Listed below are the calculated maximum zone-centre phonon frequency without LO shift, minimum optical phonon frequency and lattice parameter a of 14 crystals with the Heusler structure that contain indium. The calculations were done with PET-OMat-S in UPET.

```
crystal	max. phonon at Γ, no LO shift (cm⁻¹)	min. optical phonon at Γ (cm⁻¹)	a (Å)
MgInAg2	187	78.7	6.7523
NaSrIn2	139	56.1	7.8586
TmInFe2	187	71.5	6.5064
ScInPt2	204	53.1	6.6013
InNi2Ag	203	137.8	6.1743
Sr2NdIn	103	44.1	8.4511
Li2LaIn	310	93.0	7.1218
Sr2LaIn	95	38.5	8.4910
Zr2HfIn	166	102.2	7.0873
MnInNi2	218	146.9	6.0411
InFeCo2	231	169.0	5.9725
InAuSn2	91	30.7	7.3568
Sr2SmIn	105	45.2	8.4275
InNi2Sn	156	91.0	6.3194
```

Looking down the table, one sees that the lattice parameter a mostly runs opposite to the minimum optical phonon frequency: crystals with a higher minimum optical phonon frequency usually have a smaller lattice parameter a. The trend does not hold for Li2LaIn and TmInFe2. Although Li2LaIn has the higher minimum optical phonon frequency of the two (93.0 cm⁻¹ against 71.5 cm⁻¹), its lattice parameter a is larger than that of TmInFe2 (7.1218 Å against 6.5064 Å). The tendency is broken again by Sr2NdIn and InAuSn2. For Sr2NdIn we find a higher minimum optical phonon frequency than for InAuSn2, namely 44.1 cm⁻¹ against 30.7 cm⁻¹, and yet a lattice parameter a of 8.4511 Å, which is larger than the 7.3568 Å found for InAuSn2. The lattice parameter a is largest for Sr2LaIn (8.4910 Å) and smallest for InFeCo2 (5.9725 Å).